The effective electron mass and band gap of 10 crystals of four elements were obtained from GLLB-SC calculations run in GPAW 26.7.0, and the results are tabulated here. The crystal structures had been relaxed with PBE before these calculations. The mean atomic mass was obtained from the formula of each crystal, not from the calculations.

```
crystal      structure  electron mass (mₑ)  band gap (eV)  mean atomic mass (u)
BeCd2TeSe2        P3m1                0.13          1.764                  86.6
Ge2SnTe2Se        P3m1                0.27          0.932                  99.7
CdPbSeS           P3m1                0.31          2.078                 107.7
Mg4Te2SeS         Imm2                0.32          2.607                  57.9
Pb8Te3Se4S        P3m1                0.42          1.827                 149.3
SiGeN2O           P2_1                0.44          5.859                  28.9
SiGe2PbS5           Cm                0.53          1.360                  60.1
Mg3Zn2Be3S8       C2/m                0.75          2.457                  30.4
YBe2N2Cl         P-6m2                1.15          2.677                  28.4
Au2BiAsO8           C2                1.70          2.568                  67.2
```

The calculated band gap was largest for SiGeN2O (5.859 eV) and smallest for Ge2SnTe2Se (0.932 eV). In most cases, a larger band gap went with a lower mean atomic mass. One counterexample was CdPbSeS, whose band gap of 2.078 eV was larger than that of SiGe2PbS5, at 1.360 eV. Its mean atomic mass, 107.7 u, was nevertheless higher than the 60.1 u found for SiGe2PbS5.